## Values of ionisation energy, electron affinity and band gap in films with (100) faces

This entry gives the calculated ionisation energy, electron affinity and band gap for 10 films with (100) faces, obtained with PBE0@PBE in GPAW. The crystal structures come from an earlier relaxation with a different method, PBE.

| crystal | crystal structure | film | ionisation energy (eV) | electron affinity (eV) | band gap (eV) |
|---|---|---|---|---|---|
| BeO(100) | P4_2/mnm | 9.3 Å | 8.6 | 0.6 | 8.0 |
| HfO2(100) | P4_2/nmc | 10.8 Å | 7.5 | 1.1 | 6.4 |
| Al2BN3(100) | Cmc2_1 | 13.4 Å | 6.2 | 1.4 | 4.7 |
| YTeF(100) | P4/nmm | 6.1 Å | 4.8 | 2.1 | 2.8 |
| AlGaO3(100) | C2/m | 11.8 Å | 8.6 | 3.1 | 5.5 |
| Al3Ga2As2P3(100) | Imm2 | 4.0 Å | 6.5 | 3.1 | 3.4 |
| Al4GaAs2P3(100) | Imm2 | 4.0 Å | 6.6 | 3.1 | 3.5 |
| Cd3TeSeS(100) | Imm2 | 8.9 Å | 6.3 | 3.8 | 2.6 |
| AlB2N3(100) | I-4m2 | 4.1 Å | 6.6 | 4.4 | 2.1 |
| GeSnO4(100) | Cmmm | 16.3 Å | 9.6 | 6.9 | 2.7 |

Of all entries, GeSnO4(100) has the largest electron affinity (6.9 eV) and BeO(100) the smallest electron affinity (0.6 eV). The table shows a tendency for the electron affinity to be smaller when the band gap is larger. AlGaO3(100) runs against this trend. Its band gap is larger than that of YTeF(100) (5.5 eV against 2.8 eV), yet its electron affinity is larger (3.1 eV against 2.1 eV).